The table summarizes r2SCAN results from VASP for the band gap, lattice parameter a and effective electron mass of 7 crystals of space group P-43m that contain fluorine. The mean atomic mass in the table requires no calculation, since it follows from the formula.

```
crystal,band gap (eV),mean atomic mass (u),a (Å),electron mass (mₑ)
Sr4Cl5F3,5.80,49,6.6391,0.5
Sr4H3F5,5.13,37,5.8107,2.3
Ca4Cl5F3,5.78,33,6.3247,0.9
Sr4H7F,1.90,31,5.8472,0.6
AlCuF4,0.87,28,4.3316,0.6
Mg4Cl5F3,4.29,28,5.8755,0.4
Ca4H7F,1.55,16,5.4250,0.6
```

The band gap and the lattice parameter a tend to rise together, with a larger band gap generally accompanied by a larger lattice parameter a. Sr4H3F5 does not fit this tendency: its band gap is larger than that of Sr4H7F (5.13 eV against 1.90 eV), yet its lattice parameter a is smaller (5.8107 Å against 5.8472 Å).